For 7 crystals of space group Imm2, the table lists the formation energy, lattice parameter a, density of states near the Fermi level and density as computed with PBE+D3(BJ). I ran all calculations in VASP 6.6.1.

| crystal | formation energy (eV/atom) | a (Å) | DOS within 0.2 eV of the Fermi level (states/eV per atom) | density (g/cm³) |
|---|---|---|---|---|
| P2CO5 | -0.8489 | 2.7294 | 0.184 | 2.73 |
| B3SbN4 | -0.0498 | 2.6383 | 0.215 | 3.35 |
| VSBrCl | -0.8769 | 3.5449 | 0.595 | 3.67 |
| VBrClO | -1.5801 | 3.5473 | 0.348 | 3.88 |
| VSeBrCl | -0.7732 | 3.5191 | 0.637 | 4.36 |
| VTeBrCl | -0.7125 | 3.2605 | 0.542 | 4.92 |
| TiAlPd4I2 | -0.5317 | 3.8522 | 0.734 | 7.83 |

A higher density of states near the Fermi level mostly goes along with a higher density in this set. An exception is found for VSBrCl and VBrClO: the density of states near the Fermi level of VSBrCl is higher (0.595 states/eV per atom against 0.348 states/eV per atom), yet its density is lower (3.67 g/cm³ against 3.88 g/cm³). At the upper end of the density of states near the Fermi level values lies TiAlPd4I2 with 0.734 states/eV per atom. At the lower end lies P2CO5 with 0.184 states/eV per atom.